# Calculated density, volume per atom and formation energy for crystals of four elements

The table below lists the density, volume per atom and formation energy of 7 crystals of four elements, as calculated with PBE in VASP 6.6.1.

```
crystal,density (g/cm³),volume per atom (Å³),formation energy (eV/atom)
La2PdSiO6 (P4/mmm),6.89,12.25,-2.383
Ti2RuBiO6 (R3),7.09,11.75,-1.899
DyLuPt2Bi2 (P-4m2),12.51,25.35,-0.982
ZrTi2Pb3S9 (P-3m1),5.12,23.73,-0.842
CoNi2RuSi8 (P4mm),5.10,13.63,-0.386
Al2GaBSb4 (Pm),4.79,26.94,0.084
CdSnSbN (P3m1),5.93,25.66,0.382
```

On the whole, the crystals with the larger volume per atom are also those with the higher formation energy. DyLuPt2Bi2 and CoNi2RuSi8 form an exception: with volume per atom values of 25.35 Å³ and 13.63 Å³, the formation energy of DyLuPt2Bi2 (-0.982 eV/atom) is lower than that of CoNi2RuSi8 (-0.386 eV/atom).